**Films that contain sulfur: ionisation energy, band gap and mean nearest-neighbour distance**

This table gives the ionisation energy, band gap and mean nearest-neighbour distance of 10 films that contain sulfur. The values come from r2SCAN calculations run in the unnamed plane-wave code.

```
crystal	crystal structure	film	ionisation energy (eV)	band gap (eV)	mean nearest-neighbour distance (Å)
CaSO4(100)	Cmcm	10.5 Å	7.75	6.42	1.623
BaLi2GeS4(100)	I-42m	16.7 Å	6.36	2.53	2.400
Zn2Cd2HgS5(11-20)	R3m	6.0 Å	6.24	2.24	2.382
Cd4PbS5(010)	C2/m	3.9 Å	5.78	2.21	2.495
BaTiS4(001)	C2/c	8.3 Å	5.37	1.60	2.318
Sn2SeS(11-20)	R-3m	4.2 Å	5.05	1.51	2.660
ZnS(10-10)	P6_3mc	11.1 Å	5.35	1.46	2.245
AlCu2BS4(100)	I-4	10.1 Å	5.78	1.06	2.033
Na2In3AgS6(010)	C2/m	5.7 Å	4.38	1.04	2.564
Pb7Se2S5(010)	C2/m	8.5 Å	4.57	0.83	2.750
```

A higher ionisation energy tends to go with a larger band gap. The rule does not hold for every pair. AlCu2BS4(100) and Sn2SeS(11-20) go against this tendency. AlCu2BS4(100) has the higher ionisation energy of the two (5.78 eV against 5.05 eV). Yet its band gap is smaller (1.06 eV against 1.51 eV). Among these crystals, the band gap is largest for CaSO4(100) (6.42 eV). It is smallest for Pb7Se2S5(010) (0.83 eV).